**The change in volume per atom, substitution energy and distance to the site's neighbours of point defects in crystals that contain selenium**

What follows is a table of 9 point defects in crystals that contain selenium, each given with its change in volume per atom, substitution energy and distance to the site's neighbours. None of these figures was measured: they come from calculations with PET-OMat-S+D3(BJ), carried out in UPET 0.3.1.

| crystal | crystal structure | defect | change in volume (%) | substitution energy (eV) | mean distance to neighbours (Å) |
|---|---|---|---|---|---|
| W2TeSe3 | P3m1 | Bi-doped, cell of 24 atoms | 0.45 | 1.08 | 2.872 |
| Mo4SeS7 | P3m1 | Re-doped, cell of 48 atoms | -0.19 | 1.12 | 2.447 |
| PtSnSe2S2 | P3m1 | Al-doped, cell of 24 atoms | -2.84 | -1.09 | 2.517 |
| WMoSe4 | P-6m2 | Bi-doped, cell of 24 atoms | 4.61 | 4.73 | 2.803 |
| InSe | P-6m2 | Ir-doped, cell of 32 atoms | -1.38 | 2.81 | 2.447 |
| HfSeS | P3m1 | Sb-doped, cell of 36 atoms | 1.09 | 3.32 | 2.900 |
| Mo4TeSe3S4 | P3m1 | Bi-doped, cell of 36 atoms | 2.41 | 4.19 | 2.892 |
| WMoSe2S2 | P3m1 | Ta-doped, cell of 24 atoms | 0.55 | -0.81 | 2.498 |
| MoSeS | P-3m1 | Sb-doped, −3% biaxial strain in the (0001) plane, cell of 24 atoms | 1.35 | 5.51 | 2.638 |

- Crystals with a higher substitution energy tend, on the whole, to have a larger change in volume per atom as well.
- One departure from the rule concerns Ir-doped InSe and Ta-doped WMoSe2S2. Although Ir-doped InSe has the higher substitution energy (2.81 eV, compared with -0.81 eV), its change in volume per atom of -1.38 % is smaller than the 0.55 % of Ta-doped WMoSe2S2.
- The spread in substitution energy is bounded by Al-doped PtSnSe2S2, at -1.09 eV, and Sb-doped MoSeS, at 5.51 eV.

Each defect is neutral, and its energy is calculated for atoms exchanged with the pure elements.